# Distance to the site's neighbours and change in volume per atom for a set of point defects in crystals that contain gold

We calculated the distance to the site's neighbours and change in volume per atom of 14 point defects in crystals that contain gold with EAM in LAMMPS 22 Jul 2025 and give the results in the table.

| crystal | crystal structure | defect | mean distance to neighbours (Å) | change in volume (%) |
|---|---|---|---|---|
| Cu3Au | Cu3Au type | Pt-doped, cell of 32 atoms | 2.62 | -1.4 |
| Cu5Au2Pd | P4/mmm | Ag-doped, cell of 32 atoms | 2.72 | 0.2 |
| FeAuPd6 | P4/mmm | Pt-doped, cell of 32 atoms | 2.75 | -0.5 |
| Au2Pb | Imma | Cu-doped, +2.4% biaxial strain in the (110) plane, cell of 36 atoms | 2.78 | -0.5 |
| AuPt7 | Fm-3m | 14.3% Pd | 2.78 | -0.6 |
| Au3Pt5 | I4/mmm | Pd-doped, cell of 32 atoms | 2.80 | -0.5 |
| CuAu7 | Fm-3m | 3.57% Ni | 2.80 | -1.1 |
| AuPt3 | Cmmm | 16.7% Ag | 2.80 | 0.1 |
| Au3Pt4 | R-3m | 6.25% Pd | 2.80 | -0.3 |
| AuPd | R-3m | 25% Pt, +1% biaxial strain in the (0001) plane | 2.82 | -1.0 |
| CuAu3 | Cu3Au type | Pt-doped, cell of 32 atoms | 2.82 | 0.5 |
| Au | fcc | 12.5% Co | 2.84 | -4.3 |
| Ag3Au | I4/mmm | Cu-doped, cell of 32 atoms | 2.85 | -0.6 |
| CuAu4 | R-3m | Ag-doped, cell of 35 atoms | 2.88 | -0.1 |

The distances to the site's neighbours do not follow the changes in volume per atom in any clear way in these data. No crystal here has a change in volume per atom above that of Pt-doped CuAu3, which is 0.5 %, and none has one below that of Au with 12.5% Co, which is -4.3 %.